Below you'll find the band gaps of 7 crystals that contain oxygen. Everything was calculated in VASP at the mTASK level. For the structures, we started from ones relaxed with HSE06. The mean atomic mass follows directly from the chemical formula, so no calculation was needed for it.

```
crystal	mean atomic mass (u)	band gap (eV)
KO (P4_2/mnm)	27.5	5.223
SnSiO4 (P6_3)	35.1	5.511
MgSnO3 (R-3)	38.2	4.877
ZrAl2PbO6 (R32)	44.8	3.161
Y2O3 (R-3c)	45.2	6.863
AlBiO3 (R3c)	56.8	4.377
HfO2 (P4_2/nmc)	70.2	6.279
```

There's no obvious trend connecting mean atomic mass with band gap in these data. The mean atomic mass of ZrAl2PbO6 is 44.8 u, that of Y2O3 is 45.2 u, so hardly any difference. Their band gap, though, is 3.161 eV versus 6.863 eV.